**Table of band gap, surface energy and ionisation energy for films that contain oxygen**

Calculated values of band gap, surface energy and ionisation energy for 7 films that contain oxygen follow. Method: PBE, program: VASP 6.6.1.

\begin{tabular}{lrrrrr}
\hline
crystal & crystal structure & film & band gap (eV) & surface energy (J/m²) & ionisation energy (eV) \\
\hline
SiCO4(010) & Cc & 7.8 Å & 5.64 & -0.1 & 8.51 \\
In3Cu5O4(100) & P2 & 4.5 Å & 0.45 & 0.4 & 4.25 \\
LiMnAsO4(100) & I-4 & 10.0 Å & 1.58 & 0.5 & 6.04 \\
TiO2(010) & Pbca & 4.6 Å & 3.34 & 0.6 & 8.08 \\
TaNbO5(010) & P2\_1/m & 5.8 Å & 2.36 & 0.6 & 6.21 \\
ScInO3(001) & C2/m & 19.9 Å & 2.56 & 0.7 & 6.37 \\
InCuO2(11-20) & R-3m & 5.0 Å & 0.33 & 0.9 & 4.69 \\
\hline
\end{tabular}

The band gap ranges from 0.33 eV for InCuO2(11-20) to 5.64 eV for SiCO4(010). The ionisation energy and the band gap tend to increase together across the table. Compare InCuO2(11-20) with In3Cu5O4(100): ionisation energy 4.69 eV and 4.25 eV, band gap 0.33 eV and 0.45 eV. Here the higher ionisation energy comes with the smaller band gap.